### Germanium interstitials: calculated maximum shift of a host atom, maximum gap near the Fermi level and defect formation energy

The following table gives the maximum shift of a host atom, maximum gap near the Fermi level and defect formation energy for 7 germanium interstitials. These values come from PBEsol calculations carried out in GPAW.

```
crystal     crystal structure                             defect  max. shift of a host atom (Å)  max. gap near the Fermi level (eV)  defect formation energy (eV)
SiGe2SnO8                  C2  Ge interstitial, cell of 25 atoms                          1.830                                1.94                           0.9
CsRbGe2Br6                 Pm  Ge interstitial, cell of 31 atoms                          1.392                                1.72                           1.3
SiGeO4                 C222_1  Ge interstitial, cell of 25 atoms                          0.845                                2.39                           2.7
Si3Ge3N8                 P31c  Ge interstitial, cell of 29 atoms                          0.331                                1.84                           4.0
SiGe                       Cm  Ge interstitial, cell of 33 atoms                          0.213                                0.21                           3.3
Si13Ge                     Cm  Ge interstitial, cell of 29 atoms                          0.189                                0.37                           3.3
Si5Ge                    Imm2  Ge interstitial, cell of 31 atoms                          0.173                                0.42                           3.4
```

The defect formation energy is highest for the Ge interstitial in Si3Ge3N8 (4.0 eV) and lowest for the Ge interstitial in SiGe2SnO8 (0.9 eV). Crystals with a higher defect formation energy tend to have a smaller maximum shift of a host atom. Compared with the Ge interstitial in Si13Ge, the Ge interstitial in Si3Ge3N8 has a higher defect formation energy (4.0 eV against 3.3 eV) but a larger maximum shift of a host atom (0.331 Å against 0.189 Å), contrary to the trend.